For 7 crystals of two elements I calculated the volume per atom, density and density of states near the Fermi level with vdW-DF-C09, running the calculations in SIESTA 5.4.2. The results are in the table that follows. The column for mean atomic mass needs no calculation. It follows from the formula of each crystal.

| crystal | volume per atom (Å³) | mean atomic mass (u) | density (g/cm³) | DOS within 0.2 eV of the Fermi level (states/eV per atom) |
|---|---|---|---|---|
| Sn5C3 (P-43m) | 20.7 | 78.7 | 6.32 | 0.24 |
| LiBi (P4/mmm) | 23.7 | 108.0 | 7.57 | 0.33 |
| CaPd2 (cubic Laves) | 18.2 | 84.3 | 7.69 | 0.53 |
| VIr3 (Cu3Au type) | 13.7 | 156.9 | 18.98 | 0.54 |
| ZrMo2 (cubic Laves) | 17.9 | 94.4 | 8.75 | 0.55 |
| LaAg (CsCl type) | 25.7 | 123.4 | 7.97 | 1.06 |
| Fe2Ni (antifluorite) | 13.1 | 56.8 | 7.18 | 1.12 |

Crystals with a higher density mostly have a higher mean atomic mass as well. The tendency does not hold for CaPd2 and LiBi. The density of CaPd2 is 7.69 g/cm³ and that of LiBi is 7.57 g/cm³, but the mean atomic mass of CaPd2, 84.3 u, is lower than the 108.0 u of LiBi. The density follows from two numbers: the mean atomic mass in u and the volume per atom in Å³. Their ratio, times 1.6605, is the density in g/cm³. I find the highest density for VIr3, 18.98 g/cm³, and the lowest for Sn5C3, 6.32 g/cm³.